Band gap on the k-point mesh, lattice parameter a and formation energy for a set of crystals of space group P4_2/mcm

This table holds calculated band gap on the k-point mesh, lattice parameter a and formation energy for 6 crystals of space group P4_2/mcm. The method is PBE+U, the program VASP. Zero stands for any gap under 0.1 eV.

```
crystal  gap on the k-point mesh (eV)  a (Å)  formation energy (eV/atom)
LuNiF6                           1.43   4.76                       -3.12
YNiF6                            1.57   4.82                       -3.12
TaFeF6                           0.28   4.90                       -2.98
TaMnF6                           0.35   4.97                       -3.15
LaCoF6                           2.00   5.01                       -3.31
LaMnF6                           1.92   5.13                       -3.60
```

Of all entries, TaFeF6 has the highest formation energy (-2.98 eV/atom) and LaMnF6 the lowest (-3.60 eV/atom). As a rule, where the lattice parameter a is larger, the formation energy is lower. Against this tendency, TaFeF6 has a larger lattice parameter a than LuNiF6 (4.90 Å against 4.76 Å) and yet a higher formation energy (-2.98 eV/atom against -3.12 eV/atom).